# The Fermi velocity, density of states near the Fermi level, maximum atomic spin moment and degree of spin polarisation near the Fermi level of crystals of two elements

For 10 crystals of two elements, the Fermi velocity, density of states near the Fermi level, maximum atomic spin moment and degree of spin polarisation near the Fermi level were calculated with LDA, using SIESTA 5.4.2, and are collected in the table below. Before these calculations, the structures had been relaxed with PBE.

| crystal | mean Fermi velocity (×10⁵ m/s) | DOS within 0.2 eV of the Fermi level (states/eV per atom) | max. spin moment of an atom (μB) | degree of spin polarisation (%) |
|---|---|---|---|---|
| Ni2Pd (I4/mmm) | 2.4 | 1.8 | 0.704 | 77.98 |
| NiPt3 (Cu3Au type) | 2.8 | 1.7 | 0.739 | 43.72 |
| VPd3 (Cu3Au type) | 2.2 | 1.2 | 1.431 | 89.00 |
| CoCu (Cmmm) | 3.0 | 1.1 | 1.556 | 67.56 |
| CoAg (P-3m1) | 4.4 | 0.6 | 1.665 | 51.73 |
| FeTe (NiAs type) | 2.6 | 1.1 | 2.002 | 40.63 |
| FeCo3 (Cu3Au type) | 3.0 | 1.2 | 2.512 | 54.73 |
| FeRu (Cmmm) | 3.4 | 1.4 | 2.634 | 1.51 |
| VAg3 (Cu3Au type) | 3.3 | 0.7 | 2.814 | 38.37 |
| FePd (P4/mmm) | 4.5 | 0.7 | 2.916 | 63.21 |

With 2.916 μB, the maximum atomic spin moment of FePd is the largest in the table. The maximum atomic spin moment of Ni2Pd, 0.704 μB, is the smallest. On the whole, the maximum atomic spin moment and the Fermi velocity rise together: where the maximum atomic spin moment is larger, the Fermi velocity is mostly higher too. The trend does not hold for FeTe and CoCu. Although FeTe has the larger maximum atomic spin moment, 2.002 μB compared with 1.556 μB, its Fermi velocity of 2.6 ×10⁵ m/s is lower than that of CoCu, 3.0 ×10⁵ m/s.